Values of density and mean nearest-neighbour distance obtained for crystals of three elements

Calculations with PET-OMat-S in UPET gave the density and mean nearest-neighbour distance of 13 crystals of three elements, which are collected in the table below. The mean atomic mass given in the table was not a result of the calculations but followed from the chemical formula.

| crystal | mean atomic mass (u) | density (g/cm³) | mean nearest-neighbour distance (Å) |
|---|---|---|---|
| WMoGe (P3m1) | 117.5 | 12.21 | 2.700 |
| TaNbO4 (Pmmm) | 56.3 | 7.70 | 2.028 |
| CrFeB (Fmmm) | 39.6 | 7.25 | 2.149 |
| Fe3CoB4 (Pc) | 33.7 | 7.05 | 1.968 |
| ZnHg2Te3 (Imm2) | 141.6 | 6.86 | 2.749 |
| Mn3CoB4 (Pm) | 33.4 | 6.75 | 1.978 |
| GeSn2N4 (I-42d) | 52.3 | 6.21 | 1.928 |
| CaNi2Ge2 (I4/mmm) | 60.5 | 6.00 | 2.528 |
| MnAl2Ni (P4/mmm) | 41.9 | 5.53 | 2.525 |
| InAlN2 (P3m1) | 42.5 | 5.32 | 1.967 |
| GaAlAs2 (R-3m) | 61.6 | 5.32 | 2.662 |
| Si2SnO6 (C2) | 30.1 | 3.36 | 1.669 |
| Si8SnC3 (C222) | 31.6 | 3.33 | 2.026 |

The largest mean nearest-neighbour distance in the table was that of ZnHg2Te3 (2.749 Å), and the smallest was that of Si2SnO6 (1.669 Å). The table showed a tendency for the mean nearest-neighbour distance to be larger in crystals where the mean atomic mass was higher. This tendency did not hold for GeSn2N4 and Si8SnC3. Although GeSn2N4 had the higher mean atomic mass (52.3 u against 31.6 u), its mean nearest-neighbour distance of 1.928 Å was smaller than the 2.026 Å of Si8SnC3. With almost the same mean atomic mass (41.9 u against 42.5 u), MnAl2Ni and InAlN2 still differed markedly in mean nearest-neighbour distance (2.525 Å against 1.967 Å).